**Calculated volume per atom and density of crystals of space group Cmmm**

The table below lists the volume per atom and density of 10 crystals of space group Cmmm, as I calculated them with PET-MAD-S 1.6 in UPET. I did not calculate the mean atomic mass. It follows directly from the formula of each crystal.

```
crystal     volume per atom (Å³)  density (g/cm³)  mean atomic mass (u)
Al2Cu                     14.104             4.61                  39.2
Mg2AlTlI8                 38.175             4.70                 107.9
Al7Ir                     14.858             5.32                  47.6
ReMoO6                    14.618             5.37                  47.3
GeTeO4                    11.914             6.14                  44.0
Ti2NbVN4                   9.589             6.40                  37.0
Ge3SnO8                    9.992             6.43                  38.7
AlAg                      16.762             6.68                  67.4
HfTiCu2Ge2                15.184             9.09                  83.1
W2Mo                      15.868            16.17                 154.5
```

Of the crystals listed, Mg2AlTlI8 has the largest volume per atom (38.175 Å³) and Ti2NbVN4 the smallest volume per atom (9.589 Å³). Crystals with a higher mean atomic mass mostly have a larger volume per atom as well. The tendency does not hold for GeTeO4 and Al2Cu. The mean atomic mass of GeTeO4 is higher (44.0 u against 39.2 u), but its volume per atom (11.914 Å³) is smaller than that of Al2Cu (14.104 Å³). Averaged over the 4 crystals that contain aluminium, the volume per atom is 20.975 Å³. For the rest it is 12.861 Å³.